Calculated minimum direct gap, electron affinity, ionisation energy and surface energy for films that contain zinc

Below are the minimum direct gap, electron affinity, ionisation energy and surface energy for 10 films that contain zinc. All values were calculated with r2SCAN using the unnamed plane-wave code.

```
crystal	crystal structure	film	minimum direct gap (eV)	electron affinity (eV)	ionisation energy (eV)	surface energy (J/m²)
Mg2ZnCd2S5(100)	Imm2	6.0 Å	2.52	3.6	6.12	0.591
Mg5Zn2O7(001)	C2/m	13.2 Å	3.24	2.1	4.65	1.599
ZnHg2TeS2(100)	Imm2	4.3 Å	1.93	3.8	5.69	0.184
ZnCd3O4(010)	C2/m	6.6 Å	0.17	4.9	5.05	1.397
ZrZnN2(11-20)	P3m1	4.9 Å	2.10	2.3	4.28	1.692
ZnBe3Te2S2(11-20)	R3m	5.8 Å	1.98	3.9	5.86	0.423
Mg2ZnSe2S(100)	Cmc2_1	12.3 Å	3.25	3.1	6.34	0.536
Mg2Zn3CdO6(10-10)	P31m	5.0 Å	2.28	3.7	5.95	1.333
ZnSe(11-20)	wurtzite	6.0 Å	2.81	3.4	6.18	0.405
Mg4Zn3O7(001)	C2/m	13.4 Å	2.90	3.3	5.50	1.495
```

For the surface energy, the extremes are ZrZnN2(11-20) at 1.692 J/m² and ZnHg2TeS2(100) at 0.184 J/m². A higher surface energy mostly goes with a lower ionisation energy in this table. Mg2ZnCd2S5(100) goes against this tendency. Its surface energy is higher than that of ZnHg2TeS2(100) (0.591 J/m² against 0.184 J/m²), yet its ionisation energy, 6.12 eV, is higher than the 5.69 eV of ZnHg2TeS2(100). Averaged over the 4 crystals that contain sulfur, the surface energy is 0.433 J/m², compared with 1.320 J/m² for the rest.